A look at shear modulus, Poisson's ratio, bulk modulus and volume per atom in crystals that contain tungsten

Using the unnamed code and rVV10, we calculated the shear modulus, Poisson's ratio, bulk modulus and volume per atom for 11 crystals that contain tungsten, and the table shows the results.

| crystal | structure | shear modulus (GPa) | Poisson's ratio | bulk modulus (GPa) | volume per atom (Å³) |
|---|---|---|---|---|---|
| Ag2WSe4 | I-42m | 13.3 | 0.27 | 25 | 27.406 |
| WSe3 | Cmcm | 20.0 | 0.26 | 34 | 25.798 |
| WMo3Se8 | P-6m2 | 31.6 | 0.24 | 50 | 21.355 |
| WMoSe4 | P-6m2 | 32.4 | 0.24 | 51 | 21.357 |
| W3MoS8 | P-6m2 | 38.2 | 0.24 | 59 | 18.588 |
| W4Te5S3 | Cm | 28.7 | 0.23 | 44 | 23.696 |
| WMo3Te8 | Imm2 | 27.1 | 0.23 | 40 | 26.596 |
| W4Te5Se3 | Cm | 29.2 | 0.22 | 43 | 24.748 |
| WTeSe | P6_3mc | 31.9 | 0.22 | 47 | 23.836 |
| W2Te3Se | P-3m1 | 29.9 | 0.22 | 43 | 25.237 |
| CrW2MoO12 | Cm | 42.0 | 0.21 | 59 | 12.651 |

Of all the crystals here, Ag2WSe4 has the largest volume per atom (27.406 Å³) and CrW2MoO12 the smallest (12.651 Å³). Crystals with a larger volume per atom tend to have a lower bulk modulus, though not in every case. The trend does not hold for WMoSe4 and WMo3Se8. With 21.357 Å³ against 21.355 Å³, WMoSe4 is the one whose volume per atom is larger, but its bulk modulus is higher (51 GPa against 50 GPa). Averaged over the 5 crystals that contain molybdenum, the volume per atom is 20.109 Å³. Averaged over all the others, it is 25.120 Å³.